## Formation energy and mean nearest-neighbour distance for a set of crystals of space group Pm that contain phosphorus

For 14 crystals of space group Pm that contain phosphorus, the formation energy and mean nearest-neighbour distance were calculated with MACE-MPA-0 using MACE 0.3.16. The results are given below.

```
crystal      formation energy (eV/atom)  mean nearest-neighbour distance (Å)
Sn3P2N2                            0.25                               2.2156
SiGe5P8                            0.17                               2.3215
Ge3P2N2                            0.14                               2.0478
Si2Ge3SnP8                         0.11                               2.3114
InBAsP                             0.09                               2.2070
Ga3In5Sb4P4                       −0.16                               2.5767
Al2Ga2Sb3P                        −0.21                               2.5335
In8As5P3                          −0.24                               2.6174
AlGa2BP4                          −0.28                               2.2038
Si3P2N2                           −0.33                               1.9312
AlInAsP                           −0.38                               2.4559
Al2In2PN3                         −0.38                               2.0727
Ga2AsP                            −0.39                               2.4075
VCo4W3P4                          −0.56                               2.2668
```

At 0.25 eV/atom, the formation energy of Sn3P2N2 is the highest in the set. That of VCo4W3P4, −0.56 eV/atom, is the lowest. In these data, the mean nearest-neighbour distance gives no clear indication of the formation energy. The mean formation energy is 0.14 eV/atom among the 3 crystals that contain germanium and −0.24 eV/atom among the others.